The following table holds 9 crystals that contain copper together with their Fermi velocity, density of states near the Fermi level and maximum atomic spin moment, all calculated by me with PBE in GPAW 26.7.0. All structures were first relaxed with PBEsol, and I used them as they were.

```json
[
  {"crystal": "MnCu3", "structure": "Cmmm", "mean Fermi velocity (×10⁵ m/s)": 4.4, "DOS within 0.2 eV of the Fermi level (states/eV per atom)": 0.5, "max. spin moment of an atom (μB)": 3.18},
  {"crystal": "BaMnCu2", "structure": "P4/mmm", "mean Fermi velocity (×10⁵ m/s)": 4.5, "DOS within 0.2 eV of the Fermi level (states/eV per atom)": 0.7, "max. spin moment of an atom (μB)": 3.64},
  {"crystal": "FeCuPt2", "structure": "P4/mmm", "mean Fermi velocity (×10⁵ m/s)": 3.7, "DOS within 0.2 eV of the Fermi level (states/eV per atom)": 0.7, "max. spin moment of an atom (μB)": 3.08},
  {"crystal": "FeCoCuPd", "structure": "Pmmm", "mean Fermi velocity (×10⁵ m/s)": 3.1, "DOS within 0.2 eV of the Fermi level (states/eV per atom)": 0.8, "max. spin moment of an atom (μB)": 2.89},
  {"crystal": "CoCu3", "structure": "Pmmm", "mean Fermi velocity (×10⁵ m/s)": 3.1, "DOS within 0.2 eV of the Fermi level (states/eV per atom)": 0.8, "max. spin moment of an atom (μB)": 1.46},
  {"crystal": "CoNiCu", "structure": "I4mm", "mean Fermi velocity (×10⁵ m/s)": 3.3, "DOS within 0.2 eV of the Fermi level (states/eV per atom)": 0.9, "max. spin moment of an atom (μB)": 1.64},
  {"crystal": "CoCu", "structure": "Cmmm", "mean Fermi velocity (×10⁵ m/s)": 3.3, "DOS within 0.2 eV of the Fermi level (states/eV per atom)": 1.0, "max. spin moment of an atom (μB)": 1.64},
  {"crystal": "CoNiCu", "structure": "P3m1", "mean Fermi velocity (×10⁵ m/s)": 3.1, "DOS within 0.2 eV of the Fermi level (states/eV per atom)": 1.0, "max. spin moment of an atom (μB)": 1.62},
  {"crystal": "Co2NiCu", "structure": "Cmmm", "mean Fermi velocity (×10⁵ m/s)": 2.7, "DOS within 0.2 eV of the Fermi level (states/eV per atom)": 1.1, "max. spin moment of an atom (μB)": 1.66}
]
```

The maximum atomic spin moment is largest for BaMnCu2, with 3.64 μB, and smallest for CoCu3, with 1.46 μB. Crystals with a higher Fermi velocity mostly have a larger maximum atomic spin moment as well. Not every pair follows this. For CoNiCu (I4mm) the Fermi velocity is 3.3 ×10⁵ m/s and for FeCoCuPd it is 3.1 ×10⁵ m/s, so CoNiCu (I4mm) has the higher Fermi velocity, yet the maximum atomic spin moment of CoNiCu (I4mm), 1.64 μB, is smaller than that of FeCoCuPd, 2.89 μB. A further exception is CoCu3 against Co2NiCu: CoCu3 has the higher Fermi velocity (3.1 ×10⁵ m/s versus 2.7 ×10⁵ m/s), but its maximum atomic spin moment is smaller, at 1.46 μB compared with 1.66 μB. Averaged over the 6 crystals that contain cobalt, the maximum atomic spin moment is 1.82 μB. The remaining crystals average 3.30 μB.